The table below lists the density and volume per atom of 14 crystals that contain titanium, calculated with OFR2 in VASP. The column of mean atomic mass derives from the chemical formula rather than from the calculations.

```
crystal,density (g/cm³),mean atomic mass (u),volume per atom (Å³)
Ti2W (Cmcm),9.5,93.2,16.256
TiAl5Rh (P4/mmm),4.3,40.8,15.838
Ti3TaAl2N2 (P3m1),6.4,50.8,13.134
TiAlCoRu (F-43m),7.6,58.7,12.816
TiTe (NiAs type),7.0,87.7,20.813
Ti3Al3Co2IrRu3 (Imm2),8.8,69.8,13.164
Ti3SbO2 (P-3m1),6.5,49.6,12.712
TiNb3Al12 (Im-3m),4.4,40.6,15.477
Ti3Ta3SiGe2 (P-62m),10.0,95.5,15.846
ScTi5 (P-62m),4.4,47.4,17.956
TiPd (Pmma),8.4,77.1,15.192
Ti2V (Cmcm),5.2,48.9,15.624
TiAl5Ir (P4/mmm),5.6,53.6,16.006
TiNbAl6 (P4/mmm),4.1,37.8,15.436
```

For volume per atom, the extremes are TiTe with 20.813 Å³ and Ti3SbO2 with 12.712 Å³. No clear connection between volume per atom and mean atomic mass appears in these data. Although the volume per atom of Ti2W (16.256 Å³) is close to that of TiAl5Ir (16.006 Å³), their mean atomic mass differs clearly, at 93.2 u and 53.6 u.